# Elemental crystals: shear modulus, elastic constant C11, bulk modulus and volume per atom

The 14 elemental crystals in the table below are compared by their shear modulus, elastic constant C11, bulk modulus and volume per atom. Every entry is a calculated value, obtained with revTPSS as implemented in VASP 6.6.1.

| crystal | shear modulus (GPa) | C11 (GPa) | bulk modulus (GPa) | volume per atom (Å³) |
|---|---|---|---|---|
| Sn (diamond) | 20.19 | 61.69 | 42 | 35.06 |
| La (fcc) | 16.23 | 41.06 | 27 | 34.57 |
| Y (fcc) | 24.46 | 59.38 | 40 | 31.72 |
| Si (diamond) | 62.04 | 156.72 | 94 | 20.10 |
| Ta (bcc) | 77.87 | 297.61 | 212 | 17.77 |
| Au (fcc) | 29.92 | 197.80 | 176 | 17.04 |
| Ti (fcc) | 42.69 | 145.96 | 117 | 16.93 |
| Mo (bcc) | 134.14 | 500.07 | 284 | 15.56 |
| Ir (fcc) | 249.98 | 654.34 | 392 | 14.07 |
| Rh (fcc) | 179.08 | 474.47 | 299 | 13.68 |
| Cu (fcc) | 66.78 | 222.16 | 178 | 11.20 |
| Fe (bcc) | 99.19 | 328.09 | 227 | 10.95 |
| Ni (fcc) | 114.57 | 335.13 | 243 | 10.36 |
| C (diamond) | 520.31 | 1051.76 | 441 | 5.64 |

Crystals with a larger volume per atom tend, on the whole, to have a lower bulk modulus. The tendency does not hold everywhere. For Mo, the volume per atom is 15.56 Å³, above the 11.20 Å³ of Cu, but the bulk modulus of Mo, 284 GPa, is higher than that of Cu, 178 GPa. The comparison of Ir with Fe yields a further exception. Here Ir shows the larger volume per atom, 14.07 Å³ against 10.95 Å³ for Fe, and still its bulk modulus is higher, namely 392 GPa rather than 227 GPa. The largest volume per atom in the table belongs to Sn (35.06 Å³), the smallest to C (5.64 Å³).